This table holds minimum direct gaps for 6 crystals of two elements. The values come from rSCAN calculations run in VASP. Before these calculations, the structures were relaxed with HSE06. The mean atomic mass needs no calculation, since the formula already fixes it.

<table>
<tr><th>crystal</th><th>structure</th><th>mean atomic mass (u)</th><th>minimum direct gap (eV)</th></tr>
<tr><td>SiN2</td><td>Pa-3</td><td>18.70</td><td>6.46</td></tr>
<tr><td>La2O3</td><td>P-3m1</td><td>65.16</td><td>4.33</td></tr>
<tr><td>HfO2</td><td>P2_1/c</td><td>70.16</td><td>4.69</td></tr>
<tr><td>GeSe2</td><td>I-42d</td><td>76.86</td><td>2.24</td></tr>
<tr><td>In3Ru</td><td>P4_2/mnm</td><td>111.38</td><td>0.75</td></tr>
<tr><td>In3Os</td><td>P4_2/mnm</td><td>133.67</td><td>0.86</td></tr>
</table>

No crystal here exceeds the minimum direct gap of SiN2, which is 6.46 eV, and none falls below that of In3Ru, which is 0.75 eV. The mean atomic mass and the minimum direct gap tend to move in opposite directions: a higher mean atomic mass usually comes with a smaller minimum direct gap. HfO2 and La2O3 go against this. The mean atomic mass is 70.16 u for HfO2 and 65.16 u for La2O3, while the minimum direct gap is 4.69 eV for HfO2 and 4.33 eV for La2O3, so HfO2 has the larger minimum direct gap despite its higher mean atomic mass.